The following table holds calculated values of the surface energy and minimum direct gap for 10 films that contain gallium. The calculations were done with r2SCAN in the unnamed code.

| crystal | crystal structure | film | surface energy (J/m²) | minimum direct gap (eV) |
|---|---|---|---|---|
| AlGa2N3(100) | Imm2 | 6.3 Å | 2.17 | 2.451 |
| GaP(110) | zinc blende | 17.5 Å | 0.92 | 2.003 |
| Al4GaSb5(11-20) | R3m | 4.3 Å | 0.52 | 1.807 |
| Sc3GaN4(100) | I4/mmm | 4.5 Å | 1.12 | 1.673 |
| ScGaCu2O4(11-20) | P-3m1 | 6.2 Å | 1.03 | 1.369 |
| Al2GaInSbAs3(010) | Cm | 10.4 Å | 0.66 | 1.363 |
| GaAgBrN(11-20) | R3m | 6.6 Å | 0.45 | 1.198 |
| GaHgSbTe(11-20) | R3m | 8.9 Å | 0.29 | 1.159 |
| GaIn3Te4(100) | I-42m | 12.4 Å | 0.17 | 0.500 |
| GaIn4Bi3As2(100) | I-4m2 | 4.6 Å | 0.32 | 0.232 |

Where the surface energy is higher, the minimum direct gap is mostly larger too. This does not hold for Sc3GaN4(100) and GaP(110). The surface energy of Sc3GaN4(100) is higher (1.12 J/m² against 0.92 J/m²), but its minimum direct gap is smaller, at 1.673 eV against 2.003 eV.

Averaged over the 3 crystals that contain nitrogen, the surface energy comes to 1.25 J/m². The other crystals give a mean of 0.56 J/m². The surface energy is highest for AlGa2N3(100) (2.17 J/m²) and lowest for GaIn3Te4(100) (0.17 J/m²).